The band gap, effective electron mass and effective hole mass of crystals that contain germanium from calculation

The calculations used LDA as implemented in SIESTA 5.4.2. They were carried out for 7 crystals that contain germanium. The table gives the resulting band gap, effective electron mass and effective hole mass. The crystal structures had been relaxed with PBEsol before these calculations. The mean atomic mass is not a result of the calculations. It follows from the formula.

| crystal | structure | band gap (eV) | mean atomic mass (u) | electron mass (mₑ) | hole mass (mₑ) |
|---|---|---|---|---|---|
| ZnBeGeSnP4 | I-4 | 1.01 | 48.70 | 0.42 | 0.215 |
| GeSeS | P1 | 1.69 | 61.22 | 0.71 | 0.487 |
| HfGeO3 | P4mm | 1.41 | 59.82 | 0.56 | 0.738 |
| Hf2Si3GeN8 | Cm | 1.78 | 44.71 | 0.38 | 0.908 |
| SiGeO4 | P2_1/c | 2.79 | 27.45 | 0.38 | 1.254 |
| SiGeSn2O8 | Cmmm | 1.16 | 38.84 | 0.23 | 1.365 |
| Zr2GeSnO8 | Cmm2 | 2.29 | 41.81 | 0.68 | 1.907 |

Zr2GeSnO8 has the largest effective hole mass of the table, 1.907 mₑ. ZnBeGeSnP4 has the smallest, 0.215 mₑ. The table shows a tendency. A larger effective hole mass usually comes with a lower mean atomic mass. An exception appears with Zr2GeSnO8 and SiGeO4. With 1.907 mₑ, Zr2GeSnO8 has the larger effective hole mass, while SiGeO4 has 1.254 mₑ. The mean atomic mass of Zr2GeSnO8, 41.81 u, is higher than the 27.45 u of SiGeO4.